For 7 crystals that contain germanium we have calculated the effective electron mass, effective hole mass and band gap with PBEsol, and the runs were done in GPAW. The results are tabulated below. The geometries used here come from an earlier relaxation with PBE. Mean atomic masses are worked out from the formulae alone and are not part of the computed results. PBEsol tends to give band gaps below the measured values.

| crystal | structure | electron mass (mₑ) | hole mass (mₑ) | mean atomic mass (u) | band gap (eV) |
|---|---|---|---|---|---|
| Si2GeCO8 | C2 | 0.7 | 2.658 | 22.4 | 4.423 |
| SiGe3S8 | C2 | 0.6 | 0.853 | 41.9 | 1.458 |
| GePb2SeS2 | P3m1 | 0.2 | 0.179 | 105.0 | 0.449 |
| HfGeSn2O8 | Immm | 0.2 | 1.630 | 51.4 | 1.170 |
| Si2GeSnO8 | P2/m | 0.3 | 1.351 | 31.3 | 2.084 |
| Si2GeCO8 | P3 | 0.8 | 1.950 | 22.4 | 4.040 |
| Si7Ge | I-42m | 0.3 | 0.201 | 33.7 | 0.402 |

Mean atomic mass and effective electron mass broadly run against each other here: a higher mean atomic mass usually comes with a smaller effective electron mass. Compare SiGe3S8 and Si2GeSnO8. Although SiGe3S8 has the higher mean atomic mass (41.9 u, with 31.3 u for Si2GeSnO8), its effective electron mass is larger, at 0.6 mₑ against 0.3 mₑ.